**The effective hole mass, density and effective electron mass of crystals that contain lithium from calculation**

We start with 14 crystals that contain lithium. Their effective hole mass, density and effective electron mass were calculated with PBEsol in VASP, and the table shows the results.

| crystal | structure | hole mass (mₑ) | density (g/cm³) | electron mass (mₑ) |
|---|---|---|---|---|
| Li4AsCl | R-3m | 0.33 | 2.0 | 0.2 |
| SrLiAl3P4 | P-43m | 1.23 | 2.5 | 0.2 |
| LiCdCl3 | cubic perovskite | 0.54 | 2.8 | 0.2 |
| NaLi3Te2 | Pn-3m | 0.51 | 3.3 | 0.4 |
| LiNbS3 | R-3 | 0.77 | 3.4 | 0.8 |
| LiAlO2 | I4_1/amd | 1.33 | 3.5 | 0.4 |
| Cs3RbLi2In2Cl12 | R3m | 1.55 | 3.5 | 0.7 |
| LiSbSO | R3m | 0.66 | 4.6 | 0.5 |
| LiNb2AgO6 | R32 | 1.81 | 5.8 | 0.6 |
| LiGdSe2 | R-3m | 0.49 | 5.9 | 0.4 |
| Ba3LiRuO6 | R-3c | 1.90 | 6.2 | 1.5 |
| LiAg7O4 | R-3m | 0.44 | 6.9 | 1.6 |
| LiTa3O8 | Pmmn | 2.25 | 7.0 | 1.0 |
| LiHf2InO6 | R3 | 1.73 | 7.9 | 0.5 |

Of all the crystals in the table, LiHf2InO6 has the highest density, at 7.9 g/cm³, and Li4AsCl the lowest density, at 2.0 g/cm³. A higher density and a larger effective electron mass tend to go together in these crystals, even if not every crystal fits the pattern. LiGdSe2 and LiNbS3 are an example that does not fit. Although the density of LiGdSe2 is higher (5.9 g/cm³, versus 3.4 g/cm³ for LiNbS3), its effective electron mass is smaller (0.4 mₑ, versus 0.8 mₑ). Another exception is found with LiHf2InO6 and Ba3LiRuO6. LiHf2InO6 has the higher density of the two (7.9 g/cm³ against 6.2 g/cm³), yet its effective electron mass is smaller than that of Ba3LiRuO6 (0.5 mₑ against 1.5 mₑ). If we separate out the 7 crystals that contain oxygen, their density averages 6.0 g/cm³, against 3.3 g/cm³ for the others. The density of LiAg7O4, 6.9 g/cm³, is close to the 7.0 g/cm³ of LiTa3O8, but the two crystals are clearly apart in effective electron mass, with 1.6 mₑ and 1.0 mₑ.